Here are 13 crystals with the wurtzite structure together with their volume per atom, band gap and density. These values are calculated, not measured: the method is r2SCAN, and the program is the unnamed code. The mean atomic mass needs no calculation of the electronic structure. The formula is enough to give it.

| crystal | volume per atom (Å³) | mean atomic mass (u) | band gap (eV) | density (g/cm³) |
|---|---|---|---|---|
| BP | 11.67 | 20.89 | 1.19 | 3.0 |
| MgO | 11.80 | 20.15 | 4.22 | 2.8 |
| WC | 12.55 | 97.93 | 0.00 | 13.0 |
| HfC | 14.79 | 95.25 | 0.00 | 10.7 |
| PbO | 21.45 | 111.60 | 2.04 | 8.6 |
| MgS | 22.68 | 28.18 | 4.15 | 2.1 |
| InP | 25.73 | 72.90 | 1.09 | 4.7 |
| MgSe | 26.31 | 51.64 | 3.35 | 3.3 |
| InAs | 28.53 | 94.87 | 0.13 | 5.5 |
| MgTe | 33.81 | 75.95 | 3.16 | 3.7 |
| AgI | 35.59 | 117.39 | 1.86 | 5.5 |
| PbSe | 36.02 | 143.09 | 1.48 | 6.6 |
| SnTe | 40.91 | 123.16 | 0.65 | 5.0 |

Going down the group in the series MgO 4.22 eV, MgS 4.15 eV, MgSe 3.35 eV, MgTe 3.16 eV, the band gap drops steadily from one crystal to the next. In most rows, the band gap is smaller when the density is higher. This is a tendency rather than a strict rule. An exception appears with PbO and InP. Although PbO has the higher density (8.6 g/cm³ against 4.7 g/cm³), its band gap of 2.04 eV is larger than the 1.09 eV of InP. The 4 crystals that contain magnesium have a mean band gap of 3.72 eV. For the others, the mean is 0.94 eV.